This table collects formation energy, mean nearest-neighbour distance, minimum optical phonon frequency and maximum zone-centre phonon frequency without LO shift for 17 crystals that contain indium, all obtained from PET-MAD-S 1.6 calculations in UPET 0.3.1.

| crystal | formation energy (eV/atom) | mean nearest-neighbour distance (Å) | min. optical phonon at Γ (cm⁻¹) | max. phonon at Γ, no LO shift (cm⁻¹) |
|---|---|---|---|---|
| InCuAu (half-Heusler) | 0.0080 | 2.6982 | 105.57 | 150.5 |
| In2Cu2Se3S (C2) | −0.5791 | 2.3941 | 54.66 | 290.5 |
| AlIn2AsN4 (Pm) | −0.1705 | 1.9453 | 79.48 | 765.0 |
| YInF6 (P4/mmm) | −3.5909 | 2.0971 | 35.06 | 573.4 |
| NaInTe2 (I4/mcm) | −0.7631 | 3.0046 | 48.14 | 188.6 |
| Y2AlInN4 (I-4m2) | −1.1791 | 2.1562 | −302.10 | 608.1 |
| InAsF4 (Cmmm) | −1.8740 | 2.1437 | −318.05 | 424.4 |
| InPt7 (Fm-3m) | −0.2172 | 2.8125 | 73.16 | 194.1 |
| Ga3In5N8 (Cmm2) | −0.2816 | 2.0474 | 96.83 | 645.6 |
| InHgAsS3 (Cc) | −0.2202 | 2.3967 | 24.05 | 356.4 |
| La3Sc3In2C2 (P-4m2) | −0.5409 | 2.5987 | −145.22 | 489.6 |
| Zn2InAgSe4 (Pm) | −0.6519 | 2.4777 | 17.58 | 237.0 |
| GaIn2As2N (I-4m2) | −0.1824 | 2.3428 | 60.88 | 422.1 |
| In7AsP6 (Cm) | −0.3749 | 2.5600 | 50.31 | 329.5 |
| Sc3InB2N6 (C2) | −0.8992 | 1.7377 | −107.68 | 937.6 |
| Al2In2SbAs3 (Pm) | −0.3892 | 2.5385 | 52.71 | 350.8 |
| In5As2P2N (R3m) | −0.1957 | 2.4594 | 34.18 | 520.6 |

The extremes of formation energy are 0.0080 eV/atom for InCuAu and −3.5909 eV/atom for YInF6. Most crystals with a higher minimum optical phonon frequency also show a higher formation energy. The tendency does not hold for In2Cu2Se3S and InHgAsS3. Although In2Cu2Se3S has the higher minimum optical phonon frequency, 54.66 cm⁻¹ against 24.05 cm⁻¹, its formation energy of −0.5791 eV/atom is lower than the −0.2202 eV/atom of InHgAsS3. Where the phonon table shows a negative frequency, read it as imaginary. Such a frequency shows that the structure is not stable in this form.